The band gap, density and formation energy of 14 crystals that contain oxygen were calculated with VASP 6.6.1 at the r2SCAN level and are collected in the table.

\begin{tabular}{lrrr}
\hline
crystal & band gap (eV) & density (g/cm³) & formation energy (eV/atom) \\
\hline
Hf3WO8 (P-4m2) & 0.00 & 11.0 & -3.269 \\
BiOF (P4/nmm) & 3.72 & 9.3 & -1.972 \\
TaVO4 (P-4m2) & 0.91 & 8.2 & -2.831 \\
SrSn2PbO6 (I-42m) & 2.21 & 7.8 & -2.059 \\
Sr2AgAuO4 (C2/m) & 1.64 & 7.2 & -1.731 \\
NaBiO3 (R-3c) & 0.70 & 7.0 & -1.259 \\
Ba2LaNbCu2O8 (P4/mmm) & 0.00 & 6.7 & -2.642 \\
ZrHf2TiO8 (C222) & 3.46 & 6.5 & -3.713 \\
NaLaGe2O6 (I-42m) & 1.88 & 6.3 & -2.373 \\
NbCuO3 (R-3) & 1.30 & 6.0 & -2.124 \\
ZrSnO3 (P4mm) & 1.62 & 5.9 & -2.638 \\
TaAl2N3O (Immm) & 0.00 & 5.8 & -0.609 \\
CrW2MoO12 (Imm2) & 0.34 & 5.3 & -1.972 \\
ScAlO3 (R3c) & 5.23 & 4.1 & -3.579 \\
\hline
\end{tabular}

Hf3WO8 has the highest density in the table (11.0 g/cm³), and ScAlO3 the lowest density (4.1 g/cm³). Knowing the band gap of a crystal here says little about its density.